We begin with a table of 10 crystals that contain yttrium. It shows the Debye temperature and band gap of each crystal, calculated in VASP with PBEsol.

\begin{tabular}{lrr}
\hline
crystal & elastic Debye temperature (K) & band gap (eV) \\
\hline
YPtAs (half-Heusler) & 243 & 0.0 \\
LuYV2O8 (I-4) & 476 & 2.6 \\
Y3Zn2Au (P4/mmm) & 260 & 0.0 \\
Y2ScAlN4 (R-3m) & 675 & 0.2 \\
YTiN2 (P4/mmm) & 749 & 0.0 \\
YAlGaN3 (P2\_1) & 523 & 2.3 \\
YAl2InO6 (P-3m1) & 610 & 2.6 \\
YBi2ClO4 (P4/mmm) & 298 & 1.3 \\
Y3Sc2InN6 (P-3m1) & 627 & 0.4 \\
YAsO4 (I4\_1/amd) & 485 & 3.8 \\
\hline
\end{tabular}

We find no clear connection between Debye temperature and band gap among these crystals.